The table lists maximum atomic spin moments for 14 crystals that contain manganese, calculated at the PBE level with VASP. The geometries were relaxed with PBEsol prior to these calculations. The formula alone fixes the mean atomic mass, so this column is not a computed result.

| crystal | max. spin moment of an atom (μB) | mean atomic mass (u) |
|---|---|---|
| MnCr2P3 (P-3m1) | 1.411 | 41.98 |
| MnB (Pnma) | 1.859 | 32.87 |
| Mn2FePt (F-43m) | 2.929 | 90.20 |
| MnMo (P4/mmm) | 0.983 | 75.44 |
| MnFeCo3Pt3 (R-3m) | 3.074 | 109.10 |
| Ba3Mn2IrO9 (R3m) | 2.506 | 57.21 |
| MnPtTeSe (Pmma) | 3.241 | 114.15 |
| MnCr2Sb3 (P-3m1) | 2.816 | 87.37 |
| MnFe3Pd2Pt2 (Pmmm) | 3.267 | 103.18 |
| Mn2ZnHgSb4 (P-3m1) | 2.646 | 107.86 |
| MnFeCo2B2 (Fmm2) | 1.632 | 41.71 |
| Mn2NiPt (Cmmm) | 3.611 | 90.91 |
| Sr2TiMnO6 (P4/mmm) | 2.577 | 37.40 |
| La2MnFeSi2 (P-4m2) | 1.832 | 74.13 |

A larger maximum atomic spin moment generally goes with a higher mean atomic mass across these crystals. Sr2TiMnO6 and MnMo go against this tendency: Sr2TiMnO6 has the larger maximum atomic spin moment (2.577 μB against 0.983 μB), yet its mean atomic mass is lower (37.40 u against 75.44 u). Similar maximum atomic spin moments (1.859 μB for MnB, 1.832 μB for La2MnFeSi2) come here with clearly different mean atomic masses, 32.87 u and 74.13 u.